### Calculated distance to the site's neighbours and change in volume per atom for point defects in crystals that contain aluminium

All 13 point defects in crystals that contain aluminium in the table were run with MACE-MPA-0 in MACE, and the columns give distance to the site's neighbours and change in volume per atom.

| crystal | crystal structure | defect | mean distance to neighbours (Å) | change in volume (%) |
|---|---|---|---|---|
| Al5SbAs4 | R3m | C-doped, cell of 30 atoms | 2.0244 | −3.1 |
| Al | fcc | Si-doped, cell of 27 atoms | 2.8382 | −0.8 |
| NbAlRu2 | Heusler | Co-doped, cell of 32 atoms | 2.6558 | −0.7 |
| TaNbAl12Mo2 | Pmmm | 8.33% Ni | 2.7388 | −0.5 |
| Al4SbAs3 | P-42m | 3.12% Si, +1.5% biaxial strain in the (001) plane | 2.4836 | −0.3 |
| AlCo | CsCl type | Ga-doped, cell of 32 atoms | 2.4694 | 0.2 |
| Al3GaB2As6 | Cm | Zn-doped, cell of 36 atoms | 2.4155 | 0.2 |
| Al3Ag | P4/mmm | Cd-doped, −1% biaxial strain in the (001) plane, cell of 32 atoms | 2.9154 | 0.8 |
| AlN | wurtzite | Ge-doped, cell of 48 atoms | 1.9017 | 1.0 |
| ScAl3O6 | R3 | 8.33% N | 1.9702 | 1.2 |
| AlCuSiSe4 | Ama2 | Ag-doped, cell of 42 atoms | 2.5969 | 1.6 |
| Al2In2Sb3P | P3m1 | 25% Cd | 2.8106 | 2.3 |
| Li2Al3AgO6 | C2/m | Zn-doped, cell of 36 atoms | 2.1012 | 2.8 |

For Ge-doped AlN the distance to the site's neighbours is 1.9017 Å, the smallest in the set, whereas Cd-doped Al3Ag reaches 2.9154 Å, the largest. Distance to the site's neighbours and change in volume per atom show no clear relation here. Si-doped Al and Al2In2Sb3P with 25% Cd have nearly the same distance to the site's neighbours (2.8382 Å and 2.8106 Å), yet their change in volume per atom differs clearly, −0.8 % against 2.3 %.